Computed maximum atomic spin moment and density of states near the Fermi level for a set of films with (111) faces

Calculations with revPBE, carried out in FLEUR, gave the maximum atomic spin moment and density of states near the Fermi level of 13 films with (111) faces shown in the table. Before the properties were calculated, each structure had been relaxed at the PBEsol level.

```
crystal	crystal structure	film	max. spin moment of an atom (μB)	DOS within 0.2 eV of the Fermi level (states/eV per atom)
MnPt3(111)	Cu3Au type	4.5 Å	4.00	1.08
Fe2Ni3Pt3(111)	–	8 Å, Pt at the surface	2.96	0.76
FeNi3(111)	–	8 Å, Ni at the surface	2.93	0.80
Fe(111)	bcc	8.1 Å	2.75	1.19
Fe3Ni(111)	Cu3Au type	8.1 Å	2.68	1.22
Fe3Ge(111)	Cu3Au type	8.3 Å	2.33	0.64
Pr(111)	fcc	5.2 Å	2.24	6.06
Mn3Ge(111)	Cu3Au type	10.4 Å	2.17	1.15
CoPt(111)	–	8 Å, Pt at the surface	1.80	0.89
Co(111)	–	8 Å, Co at the surface	1.76	0.73
CoAg(111)	–	8 Å, Ag at the surface	1.69	0.43
CoRu(111)	–	8 Å, Ru at the surface	1.29	1.53
VPt3(111)	Cu3Au type	4.5 Å	0.27	0.95
```

Among these crystals, the maximum atomic spin moment reached its maximum of 4.00 μB for MnPt3(111) and its minimum of 0.27 μB for VPt3(111). The maximum atomic spin moment and the density of states near the Fermi level did not show any consistent trend with respect to each other in this set.